In the table, 13 crystals that contain aluminium are given with their transverse speed of sound, maximum zone-centre phonon frequency without LO shift, volume per atom and longitudinal speed of sound, which were obtained from SevenNet-l3i5 calculations in SevenNet 0.13.0.

| crystal | structure | transverse speed of sound (km/s) | max. phonon at Γ, no LO shift (cm⁻¹) | volume per atom (Å³) | longitudinal speed of sound (km/s) |
|---|---|---|---|---|---|
| LaAl2BiO6 | P4/mmm | 3.8 | 681.2 | 11.01 | 6.85 |
| LuScAl2O6 | P2_1/c | 3.5 | 799.1 | 11.26 | 6.54 |
| ScAl3 | Cu3Au type | 3.4 | 268.5 | 17.44 | 6.60 |
| YScAlBiO6 | R3 | 3.1 | 634.6 | 12.78 | 6.04 |
| Hf3Nb3Al2C4 | P3m1 | 3.1 | 655.5 | 14.48 | 5.72 |
| Nb2AlCo7Mo3 | R3m | 2.9 | 373.6 | 12.94 | 6.21 |
| GaAlAs2 | P-4m2 | 2.6 | 333.1 | 23.80 | 4.87 |
| AlW6Si | Pm-3 | 2.3 | 350.1 | 15.69 | 4.78 |
| Ta6AlSi | Pm-3 | 2.2 | 297.3 | 17.16 | 4.40 |
| Zr3Al3Ag2Pd | P-62m | 2.0 | 334.2 | 18.59 | 4.77 |
| AlCuAgPt | Pmmm | 1.9 | 235.4 | 14.76 | 4.32 |
| ScAlGaInSe6 | R3 | 1.8 | 256.6 | 23.69 | 4.04 |
| AlIn4Sb5 | R3m | 1.6 | 255.5 | 35.27 | 3.29 |

For AlIn4Sb5, a volume per atom of 35.27 Å³ is calculated, which is the largest in the table. The smallest volume per atom is that of LaAl2BiO6, 11.01 Å³. Crystals with a higher maximum zone-centre phonon frequency without LO shift tend to have a smaller volume per atom. An exception is found for GaAlAs2 and AlCuAgPt: the maximum zone-centre phonon frequency without LO shift of GaAlAs2 is higher (333.1 cm⁻¹ against 235.4 cm⁻¹), yet its volume per atom is larger (23.80 Å³ against 14.76 Å³).